Listed below are the formation energy, Young's modulus, mean nearest-neighbour distance and maximum zone-centre phonon frequency without LO shift of 8 crystals of space group R-3m. All values were obtained from calculations with PET-OMat-S in UPET 0.3.1.

| crystal | formation energy (eV/atom) | Young's modulus (GPa) | mean nearest-neighbour distance (Å) | max. phonon at Γ, no LO shift (cm⁻¹) |
|---|---|---|---|---|
| Co3Pd | 0.081 | 228.07 | 2.500 | 259 |
| TaNiSi4 | −0.214 | 164.58 | 2.372 | 378 |
| Al4Ni2AgRu | −0.478 | 152.31 | 2.529 | 317 |
| LaMg2Pt9 | −0.672 | 85.31 | 2.752 | 242 |
| MnIn2FeCu4 | 0.126 | 68.36 | 2.644 | 193 |
| LaNdBi2 | −0.985 | 59.71 | 3.285 | 128 |
| Li4InAgGe2 | −0.263 | 34.96 | 2.701 | 350 |
| Y4MgScRu2 | −0.087 | 32.44 | 3.050 | 251 |

Co3Pd is found to have the highest Young's modulus in the table (228.07 GPa), while Y4MgScRu2 has the lowest (32.44 GPa). A higher Young's modulus tends to go with a smaller mean nearest-neighbour distance in this table. An exception is found in Co3Pd and TaNiSi4: Co3Pd has the higher Young's modulus of the two (228.07 GPa against 164.58 GPa), yet its mean nearest-neighbour distance is larger than that of TaNiSi4 (2.500 Å against 2.372 Å).